### Calculated lattice parameter a, density and minimum direct gap of crystals with the half-Heusler structure

For 7 crystals with the half-Heusler structure, the lattice parameter a, density and minimum direct gap were calculated with revPBE. The calculations were performed with GPAW, and the results are collected in the table. The column for the mean atomic mass contains no calculated results, since this quantity is determined by the formula.

```
crystal  a (Å)  density (g/cm³)  mean atomic mass (u)  minimum direct gap (eV)
TiNiSi    5.61            5.077                    45                    1.334
LiZnP     5.81            3.503                    34                    1.428
LiZnAs    6.03            4.463                    49                    0.482
LiMgP     6.06            1.859                    21                    2.375
HfNiSn    6.15           10.161                   119                    1.163
ZrNiSn    6.17            7.585                    90                    0.934
YNiBi     6.53            8.521                   119                    0.406
```

Where the mean atomic mass is higher, the minimum direct gap is mostly smaller. An exception to this trend is HfNiSn: its mean atomic mass is higher than that of LiZnAs (119 u vs 49 u), yet its minimum direct gap is larger (1.163 eV vs 0.482 eV).